For 9 crystals of space group P6_422 I calculated the maximum zone-centre phonon frequency without LO shift, density and minimum optical phonon frequency with PBEsol, using VASP 6.6.1, and collected the results below.

<table>
<tr><th>crystal</th><th>max. phonon at Γ, no LO shift (cm⁻¹)</th><th>density (g/cm³)</th><th>min. optical phonon at Γ (cm⁻¹)</th></tr>
<tr><td>SiO2</td><td>1179</td><td>2.4</td><td>-66.78</td></tr>
<tr><td>VSi2</td><td>427</td><td>4.8</td><td>156.43</td></tr>
<tr><td>CdTe</td><td>170</td><td>6.6</td><td>16.88</td></tr>
<tr><td>CrSi2</td><td>483</td><td>5.2</td><td>205.27</td></tr>
<tr><td>MoSi2</td><td>417</td><td>6.4</td><td>193.22</td></tr>
<tr><td>NbSi2</td><td>398</td><td>5.7</td><td>141.86</td></tr>
<tr><td>CrC2</td><td>734</td><td>6.0</td><td>-474.46</td></tr>
<tr><td>WSi2</td><td>419</td><td>10.0</td><td>154.53</td></tr>
<tr><td>HgTe</td><td>150</td><td>8.9</td><td>-30.25</td></tr>
</table>

As a rule, though with exceptions, the maximum zone-centre phonon frequency without LO shift is lower where the density is higher. This does not hold for CrC2 and VSi2, though: the density of CrC2 is higher (6.0 g/cm³ compared with 4.8 g/cm³), yet its maximum zone-centre phonon frequency without LO shift is higher than that of VSi2 (734 cm⁻¹ compared with 427 cm⁻¹). The highest density belongs to WSi2 (10.0 g/cm³), the lowest to SiO2 (2.4 g/cm³).

Reading the table: any negative frequency is really an imaginary frequency, and it tells us the structure isn't stable in this arrangement.